All elastic constant C33, Young's modulus and minimum optical phonon frequency values in the following table come from PBEsol calculations in VASP. The table covers 12 crystals of space group P3m1 that contain arsenic.

| crystal | C33 (GPa) | Young's modulus (GPa) | min. optical phonon at Γ (cm⁻¹) |
|---|---|---|---|
| BaSrCdAs2 | 52.10 | 49.14 | 53.38 |
| CaAlAs | 56.50 | 69.70 | 152.48 |
| In4SbAs3 | 100.00 | 59.69 | 27.45 |
| Sc3GaAs4 | 105.74 | 23.39 | 33.10 |
| In6SbAs3P2 | 109.57 | 65.51 | 22.78 |
| AlIn2As3 | 115.35 | 77.64 | 39.90 |
| Al6Sb3As2P | 126.12 | 85.34 | 35.05 |
| Al4SbAs3 | 136.53 | 88.39 | 44.11 |
| Ga4SbAs3 | 141.23 | 93.35 | 39.58 |
| ZnGeAsP | 145.58 | 88.88 | 58.08 |
| Al2BAs3 | 193.13 | 118.24 | 61.38 |
| AlB3AsP3 | 352.43 | 219.47 | 89.97 |

The Young's modulus ranges from 23.39 GPa for Sc3GaAs4 up to 219.47 GPa for AlB3AsP3. Crystals with a higher Young's modulus mostly have a higher elastic constant C33 as well.

Among the exceptions I count CaAlAs and Sc3GaAs4. Here the crystal with the higher Young's modulus, CaAlAs (69.70 GPa against 23.39 GPa), has the lower elastic constant C33 (56.50 GPa against 105.74 GPa). Moving one element down its group gives Al4SbAs3 88.39 GPa, Ga4SbAs3 93.35 GPa, In4SbAs3 59.69 GPa. The Young's modulus follows no steady trend here. Averaged over the 6 crystals that contain aluminium, the Young's modulus is 109.80 GPa, against 63.33 GPa for the rest.